For 16 crystals that contain tantalum, the mean nearest-neighbour distance, Fermi velocity and density given below were calculated with PW91 in SIESTA.

| crystal | structure | mean nearest-neighbour distance (Å) | mean Fermi velocity (×10⁵ m/s) | density (g/cm³) |
|---|---|---|---|---|
| TaB2 | P6/mmm | 2.0113 | 8.6 | 12.11 |
| Ta2F | Fmmm | 2.0882 | 4.7 | 12.97 |
| TaCrN2 | Imm2 | 2.1235 | 2.2 | 11.12 |
| TiTaCN | R3m | 2.1732 | 6.5 | 10.01 |
| TiTaN2 | Imm2 | 2.1954 | 2.5 | 10.22 |
| TaNbC2 | P4/mmm | 2.2372 | 8.5 | 10.95 |
| HfTaC2 | R-3m | 2.2664 | 7.4 | 13.41 |
| TaP | WC type | 2.5444 | 4.1 | 11.00 |
| TaInS2 | P-6m2 | 2.5915 | 5.1 | 6.90 |
| TaSi | Cmmm | 2.6012 | 8.1 | 10.88 |
| Ta2Cl | C2/m | 2.6345 | 4.1 | 12.06 |
| TaAl3 | I4/mmm | 2.7314 | 3.4 | 6.80 |
| TaInSe2 | P-6m2 | 2.7385 | 4.4 | 7.54 |
| Ta2I | C2/m | 2.7572 | 3.5 | 12.38 |
| TaRu3 | Cu3Au type | 2.7623 | 4.7 | 13.49 |
| Ta2PtW | P4/mmm | 2.8087 | 3.9 | 18.10 |

The lowest density, 6.80 g/cm³, belongs to TaAl3, and the highest, 18.10 g/cm³, to Ta2PtW. No consistent trend links the mean nearest-neighbour distance to the density here.